The elastic constant C13, density and lattice parameter a of crystals of space group I4/m that contain tungsten

The table covers 8 crystals of space group I4/m that contain tungsten. Its columns give the elastic constant C13, density and lattice parameter a. Every value comes from a calculation with PET-OMat-S in UPET.

| crystal | C13 (GPa) | density (g/cm³) | a (Å) |
|---|---|---|---|
| Fe4W | 117.7 | 11.7 | 5.670 |
| Co4W | 172.1 | 12.1 | 5.680 |
| Ni4W | 189.8 | 11.9 | 5.729 |
| Cu4W | 144.4 | 11.4 | 5.732 |
| Pt4W | 222.1 | 20.6 | 6.294 |
| Au4W | 158.7 | 18.5 | 6.557 |
| Ba2CuWSe6 | 28.5 | 6.2 | 6.626 |
| Li4WO4 | 59.4 | 4.7 | 7.708 |

- The elastic constant C13 ranges from 28.5 GPa for Ba2CuWSe6 to 222.1 GPa for Pt4W.
- Crystals with a higher density mostly have a higher elastic constant C13 as well.
- Check Au4W and Ni4W for yourself. Au4W has the higher density (18.5 g/cm³, against 11.9 g/cm³ for Ni4W), yet its elastic constant C13 (158.7 GPa) is lower than that of Ni4W (189.8 GPa).